Distance to the site's neighbours and maximum gap near the Fermi level in a set of point defects in crystals that contain selenium

Below are the distance to the site's neighbours and maximum gap near the Fermi level of 12 point defects in crystals that contain selenium. We calculated them with GFN1-xTB, using tblite 0.8.0.

| crystal | crystal structure | defect | mean distance to neighbours (Å) | max. gap near the Fermi level (eV) |
|---|---|---|---|---|
| WSe2 | – | As-doped, sheet, cell of 36 atoms | 2.5105 | 1.91 |
| WSeS | P-6m2 | Nb-doped, cell of 24 atoms | 2.4371 | 1.10 |
| WMoSe2S2 | – | As-doped, sheet, cell of 36 atoms | 2.5230 | 1.58 |
| Mo2SeS3 | Cm | 25% Ta | 2.4835 | 0.91 |
| WMoSe4 | P-6m2 | Nb-doped, −1.2% biaxial strain in the (0001) plane, cell of 24 atoms | 2.5177 | 0.93 |
| PtSe2 | – | 25% In, sheet | 2.6593 | 0.91 |
| MoSe2 | P6_3/mmc | Ta-doped, −2% biaxial strain in the (0001) plane, cell of 24 atoms | 2.5307 | 0.77 |
| MoSeS | Cm | As-doped, cell of 24 atoms | 2.6092 | 0.67 |
| WMoSeS3 | P3m1 | Nb-doped, cell of 24 atoms | 2.4313 | 1.05 |
| Ti4TeSe3S4 | – | Cl-doped, sheet, cell of 36 atoms | 2.6367 | 0.21 |
| TiSeS | – | Bi-doped, sheet, cell of 36 atoms | 3.0581 | 0.49 |
| W2SeS3 | P3m1 | As-doped, cell of 24 atoms | 2.5361 | 0.68 |

Crystals with a larger maximum gap near the Fermi level tend to have a smaller distance to the site's neighbours. The rule is not strict. Compare As-doped WSe2 and Nb-doped WMoSeS3. As-doped WSe2 has the larger maximum gap near the Fermi level, 1.91 eV against 1.05 eV. But its distance to the site's neighbours, 2.5105 Å, is larger than the 2.4313 Å of Nb-doped WMoSeS3. The distance to the site's neighbours ranges from 2.4313 Å for Nb-doped WMoSeS3 to 3.0581 Å for Bi-doped TiSeS. Take the averages. The 6 crystals that contain tungsten come to 2.4926 Å in distance to the site's neighbours, and the rest to 2.6629 Å.